For 10 point defects in crystals that contain barium, the defect formation energy and density of states near the Fermi level were calculated with PBE. The calculations were done in VASP. The table shows the results.

| crystal | crystal structure | defect | defect formation energy (eV) | DOS within 0.4 eV of the Fermi level (states/eV per atom) |
|---|---|---|---|---|
| Ba3N | P6_3/mcm | Ba vacancy, cell of 23 atoms | 0.774 | 0.825 |
| Ba3C | P6_3/mcm | Ba vacancy, cell of 23 atoms | 1.329 | 0.898 |
| Ba2Hg3Pd7O14 | C2/m | B interstitial, cell of 27 atoms | −1.501 | 0.285 |
| Ba5Al5Pb | P-6m2 | Pb interstitial, cell of 34 atoms | 0.800 | 0.473 |
| Ba2LaTaCu2O8 | P4/mmm | Ba vacancy, cell of 27 atoms | 7.246 | 0.417 |
| CsBaSb4 | Pm | B interstitial, cell of 37 atoms | 2.111 | 0.342 |
| BaHfCCl | R3m | Cl-on-C antisite, cell of 28 atoms | 0.082 | 0.379 |
| Ba2ZrNbO6 | Fm-3m | Zr-on-Ba antisite, cell of 30 atoms | 3.609 | 0.293 |
| BaSrNb2O6 | Fm-3m | O vacancy, cell of 29 atoms | 6.171 | 0.327 |
| BaCaAl4 | Pmmm | Al interstitial, cell of 25 atoms | 0.127 | 0.528 |

In this table, the defect formation energy and the density of states near the Fermi level are not clearly related. Of the crystals in the table, 4 contain oxygen. Their mean defect formation energy is 3.881 eV. The mean defect formation energy of all others is 0.871 eV. We consider only neutral defects. Each energy assumes that atoms are exchanged with the pure elements.